The values of minimum direct gaps in this table are calculated, not measured. They come from PBE runs in GPAW for 9 crystals of space group Imm2. Before these calculations, each structure had been relaxed with PBEsol. The mean atomic mass needs no calculation. The formula fixes it.

| crystal | mean atomic mass (u) | minimum direct gap (eV) |
|---|---|---|
| Al3AsP2 | 36.30 | 1.589 |
| Ge2N2O | 37.85 | 3.160 |
| Ga3AsP2 | 57.67 | 1.424 |
| CsTlP2S6 | 59.16 | 1.712 |
| Hf2SiPbO8 | 60.02 | 1.165 |
| Ga2InAs2P | 72.51 | 0.395 |
| AlGaInAs3 | 72.72 | 0.551 |
| TaNbN2 | 75.47 | 0.664 |
| ZnCdHgTe3 | 126.86 | 0.346 |

Of all entries, Ge2N2O shows the largest minimum direct gap (3.160 eV). The smallest minimum direct gap belongs to ZnCdHgTe3 (0.346 eV). Crystals with a higher mean atomic mass mostly have a smaller minimum direct gap. The tendency has exceptions. TaNbN2 has a higher mean atomic mass than Ga2InAs2P, at 75.47 u against 72.51 u. Yet its minimum direct gap is larger, at 0.664 eV against 0.395 eV.